**Longitudinal speed of sound, volume per atom, shear modulus and elastic constant C33 of crystals of space group R3m**

Below are 17 crystals of space group R3m. For each one the table gives the longitudinal speed of sound, volume per atom, shear modulus and elastic constant C33, as calculated with SevenNet-0 in SevenNet.

```json
[
  {"crystal": "MoSn3TeS7", "longitudinal speed of sound (km/s)": 3.3, "volume per atom (Å³)": 24.899, "shear modulus (GPa)": 13, "C33 (GPa)": 58.2},
  {"crystal": "LiAlSe2", "longitudinal speed of sound (km/s)": 4.0, "volume per atom (Å³)": 23.645, "shear modulus (GPa)": 15, "C33 (GPa)": 46.5},
  {"crystal": "TiSiC2", "longitudinal speed of sound (km/s)": 8.9, "volume per atom (Å³)": 11.711, "shear modulus (GPa)": 68, "C33 (GPa)": 282.1},
  {"crystal": "Ca2ClF3", "longitudinal speed of sound (km/s)": 5.3, "volume per atom (Å³)": 17.269, "shear modulus (GPa)": 23, "C33 (GPa)": 65.7},
  {"crystal": "CsRbCl2O6", "longitudinal speed of sound (km/s)": 2.5, "volume per atom (Å³)": 20.518, "shear modulus (GPa)": 5, "C33 (GPa)": 11.6},
  {"crystal": "AlAuTe2", "longitudinal speed of sound (km/s)": 3.0, "volume per atom (Å³)": 31.275, "shear modulus (GPa)": 8, "C33 (GPa)": 64.1},
  {"crystal": "LaLuCO", "longitudinal speed of sound (km/s)": 4.3, "volume per atom (Å³)": 16.574, "shear modulus (GPa)": 36, "C33 (GPa)": 173.2},
  {"crystal": "Al2Ga5As6P", "longitudinal speed of sound (km/s)": 4.8, "volume per atom (Å³)": 23.243, "shear modulus (GPa)": 29, "C33 (GPa)": 110.1},
  {"crystal": "ZrHfPb2O6", "longitudinal speed of sound (km/s)": 4.7, "volume per atom (Å³)": 14.956, "shear modulus (GPa)": 51, "C33 (GPa)": 176.0},
  {"crystal": "Ga5SbAs2P2", "longitudinal speed of sound (km/s)": 4.4, "volume per atom (Å³)": 23.533, "shear modulus (GPa)": 25, "C33 (GPa)": 108.2},
  {"crystal": "ZrHfSn2O6", "longitudinal speed of sound (km/s)": 4.7, "volume per atom (Å³)": 14.950, "shear modulus (GPa)": 38, "C33 (GPa)": 121.1},
  {"crystal": "YSc2Al2N5", "longitudinal speed of sound (km/s)": 8.5, "volume per atom (Å³)": 10.961, "shear modulus (GPa)": 76, "C33 (GPa)": 446.8},
  {"crystal": "ScZnInO4", "longitudinal speed of sound (km/s)": 6.3, "volume per atom (Å³)": 13.065, "shear modulus (GPa)": 48, "C33 (GPa)": 202.3},
  {"crystal": "NaBiTeSe", "longitudinal speed of sound (km/s)": 2.8, "volume per atom (Å³)": 30.582, "shear modulus (GPa)": 13, "C33 (GPa)": 39.6},
  {"crystal": "HfTi2Nb2N5", "longitudinal speed of sound (km/s)": 6.9, "volume per atom (Å³)": 10.624, "shear modulus (GPa)": 93, "C33 (GPa)": 324.1},
  {"crystal": "B2PN", "longitudinal speed of sound (km/s)": 10.6, "volume per atom (Å³)": 8.737, "shear modulus (GPa)": 78, "C33 (GPa)": 504.2},
  {"crystal": "ZrHfGe2O6", "longitudinal speed of sound (km/s)": 5.0, "volume per atom (Å³)": 14.588, "shear modulus (GPa)": 37, "C33 (GPa)": 106.4}
]
```

On the whole, shear modulus and longitudinal speed of sound go together here: where the shear modulus is higher, the longitudinal speed of sound is usually higher too. Counterexample: ZrHfPb2O6, shear modulus 51 GPa, longitudinal speed of sound 4.7 km/s, against Ca2ClF3, shear modulus 23 GPa, longitudinal speed of sound 5.3 km/s. The shear modulus is higher for ZrHfPb2O6, the longitudinal speed of sound lower.

Another pair that does not follow the trend is HfTi2Nb2N5 and TiSiC2. The higher shear modulus belongs to HfTi2Nb2N5, 93 GPa against 68 GPa, but HfTi2Nb2N5 has the lower longitudinal speed of sound, 6.9 km/s against 8.9 km/s. On average, the longitudinal speed of sound is 8.7 km/s for the 3 crystals that contain nitrogen, and 4.6 km/s for the others. At the top end of the longitudinal speed of sound range sits B2PN with 10.6 km/s, and at the bottom end sits CsRbCl2O6 with 2.5 km/s.